**Density of states near the Fermi level and mean nearest-neighbour distance of crystals that contain germanium from calculation**

I ran PBEsol calculations in Quantum ESPRESSO 7.5 for 18 crystals that contain germanium, and the table gives the density of states near the Fermi level and mean nearest-neighbour distance that came out of them.

<table>
<tr><th>crystal</th><th>structure</th><th>DOS within 0.2 eV of the Fermi level (states/eV per atom)</th><th>mean nearest-neighbour distance (Å)</th></tr>
<tr><td>LiTlGe</td><td>P6_3mc</td><td>0.182</td><td>2.7710</td></tr>
<tr><td>Ni2AgGe</td><td>Heusler</td><td>0.579</td><td>2.5458</td></tr>
<tr><td>CaAl2GeO6</td><td>Fm-3m</td><td>0.624</td><td>2.0047</td></tr>
<tr><td>Mn3Ge</td><td>Pm-3n</td><td>1.413</td><td>2.3011</td></tr>
<tr><td>Cu2GeSe3</td><td>Imm2</td><td>0.149</td><td>2.3702</td></tr>
<tr><td>HfTi3Si2Ge2</td><td>Pm</td><td>0.297</td><td>2.5347</td></tr>
<tr><td>YGe</td><td>Cmcm</td><td>0.487</td><td>2.7945</td></tr>
<tr><td>NiPt3Si3Ge</td><td>Pm</td><td>0.279</td><td>2.3758</td></tr>
<tr><td>VPtSiGe</td><td>Pm</td><td>0.621</td><td>2.4600</td></tr>
<tr><td>GeC</td><td>rock salt</td><td>0.415</td><td>2.1705</td></tr>
<tr><td>IrRuSiGe</td><td>Pmn2_1</td><td>0.319</td><td>2.4523</td></tr>
<tr><td>Sc2CuGeN4</td><td>P-6m2</td><td>0.425</td><td>2.0067</td></tr>
<tr><td>SnGeSiC</td><td>Pmn2_1</td><td>0.277</td><td>2.1394</td></tr>
<tr><td>Ni3Ge2</td><td>P-6m2</td><td>0.469</td><td>2.3365</td></tr>
<tr><td>Pt4SiGe</td><td>C2/m</td><td>0.250</td><td>2.4527</td></tr>
<tr><td>Si7Ge2Pb</td><td>R3m</td><td>0.113</td><td>2.3905</td></tr>
<tr><td>TaGe2</td><td>P6_222</td><td>0.380</td><td>2.6512</td></tr>
<tr><td>Y2MgGeS6</td><td>P-6m2</td><td>0.366</td><td>2.4880</td></tr>
</table>

If I sort the crystals by density of states near the Fermi level, the mean nearest-neighbour distances show no clear pattern along the list. The density of states near the Fermi level ranges from 0.113 states/eV per atom for Si7Ge2Pb to 1.413 states/eV per atom for Mn3Ge. Compare CaAl2GeO6 with VPtSiGe. With 0.624 states/eV per atom and 0.621 states/eV per atom, the two are almost alike in density of states near the Fermi level, yet the mean nearest-neighbour distance is 2.0047 Å for CaAl2GeO6 and 2.4600 Å for VPtSiGe.